## Crystals that contain iron compared by degree of spin polarisation near the Fermi level, density of states near the Fermi level and maximum atomic spin moment

For 10 crystals that contain iron we calculated degree of spin polarisation near the Fermi level, density of states near the Fermi level and maximum atomic spin moment with r2SCAN+rVV10, using the unnamed code, and collected the results in the table. The crystal structures had been relaxed with PBE before these calculations.

```json
[
  {"crystal": "Fe3Co2Ni", "structure": "P-3m1", "degree of spin polarisation (%)": 74.37, "DOS within 0.2 eV of the Fermi level (states/eV per atom)": 1.12, "max. spin moment of an atom (μB)": 3.116},
  {"crystal": "Fe4Co3Ni", "structure": "P4/mmm", "degree of spin polarisation (%)": 63.51, "DOS within 0.2 eV of the Fermi level (states/eV per atom)": 0.72, "max. spin moment of an atom (μB)": 3.112},
  {"crystal": "Fe3RuN", "structure": "C2", "degree of spin polarisation (%)": 29.09, "DOS within 0.2 eV of the Fermi level (states/eV per atom)": 0.72, "max. spin moment of an atom (μB)": 2.740},
  {"crystal": "Fe4Co3Pt", "structure": "P4/mmm", "degree of spin polarisation (%)": 59.49, "DOS within 0.2 eV of the Fermi level (states/eV per atom)": 0.69, "max. spin moment of an atom (μB)": 3.157},
  {"crystal": "Fe2CoNi", "structure": "Cm", "degree of spin polarisation (%)": 60.57, "DOS within 0.2 eV of the Fermi level (states/eV per atom)": 0.68, "max. spin moment of an atom (μB)": 2.934},
  {"crystal": "SrHfFe2O6", "structure": "P4/mmm", "degree of spin polarisation (%)": 58.07, "DOS within 0.2 eV of the Fermi level (states/eV per atom)": 0.46, "max. spin moment of an atom (μB)": 3.017},
  {"crystal": "LaYFe2O6", "structure": "P4/mmm", "degree of spin polarisation (%)": 47.98, "DOS within 0.2 eV of the Fermi level (states/eV per atom)": 0.30, "max. spin moment of an atom (μB)": 3.169},
  {"crystal": "SrFe2SnO6", "structure": "P4/mmm", "degree of spin polarisation (%)": 25.85, "DOS within 0.2 eV of the Fermi level (states/eV per atom)": 0.27, "max. spin moment of an atom (μB)": 3.151},
  {"crystal": "Sr2HfFeO6", "structure": "Fm-3m", "degree of spin polarisation (%)": 99.49, "DOS within 0.2 eV of the Fermi level (states/eV per atom)": 0.15, "max. spin moment of an atom (μB)": 3.250},
  {"crystal": "FeSnBi2O6", "structure": "Cm", "degree of spin polarisation (%)": 67.45, "DOS within 0.2 eV of the Fermi level (states/eV per atom)": 0.12, "max. spin moment of an atom (μB)": 3.378}
]
```

No crystal here exceeds the maximum atomic spin moment of FeSnBi2O6, which is 3.378 μB, and none falls below that of Fe3RuN, which is 2.740 μB. In most pairs, the crystal with the larger maximum atomic spin moment has the lower density of states near the Fermi level. Compare Fe3Co2Ni with Fe2CoNi. With 3.116 μB, Fe3Co2Ni has a larger maximum atomic spin moment than Fe2CoNi (2.934 μB), and still its density of states near the Fermi level of 1.12 states/eV per atom is higher than that of Fe2CoNi, which is 0.68 states/eV per atom.